Calculated density of states near the Fermi level, Young's modulus and minimum optical phonon frequency of crystals of space group Pmm2

Below are density of states near the Fermi level, Young's modulus and minimum optical phonon frequency of 7 crystals of space group Pmm2, calculated with PBEsol using the unnamed code.

<table>
<tr><th>crystal</th><th>DOS within 0.2 eV of the Fermi level (states/eV per atom)</th><th>Young's modulus (GPa)</th><th>min. optical phonon at Γ (cm⁻¹)</th></tr>
<tr><td>Li3Ag3Sn2</td><td>0.25</td><td>77</td><td>75.87</td></tr>
<tr><td>TaNbCN</td><td>0.53</td><td>489</td><td>169.10</td></tr>
<tr><td>In3Au</td><td>0.43</td><td>17</td><td>10.66</td></tr>
<tr><td>GaIn3Sb3N</td><td>0.23</td><td>51</td><td>28.19</td></tr>
<tr><td>TaWMo2P4</td><td>0.43</td><td>351</td><td>103.02</td></tr>
<tr><td>Ta2WMoN4</td><td>0.38</td><td>488</td><td>75.68</td></tr>
<tr><td>RuOsB4</td><td>0.21</td><td>450</td><td>110.53</td></tr>
</table>

The minimum optical phonon frequency is highest for TaNbCN and lowest for In3Au, at 169.10 cm⁻¹ and 10.66 cm⁻¹ respectively. On the whole, Young's modulus follows minimum optical phonon frequency: where the minimum optical phonon frequency is higher, the Young's modulus tends to be higher. Compare TaWMo2P4 with Ta2WMoN4. TaWMo2P4 has the higher minimum optical phonon frequency, 103.02 cm⁻¹ against 75.68 cm⁻¹, and still its Young's modulus of 351 GPa is lower than the 488 GPa of Ta2WMoN4. A mean minimum optical phonon frequency of 115.93 cm⁻¹ holds for the 3 crystals that contain tantalum, against 56.31 cm⁻¹ for the rest. Li3Ag3Sn2 and Ta2WMoN4 have nearly the same minimum optical phonon frequency, 75.87 cm⁻¹ and 75.68 cm⁻¹, but clearly different Young's moduli, 77 GPa and 488 GPa.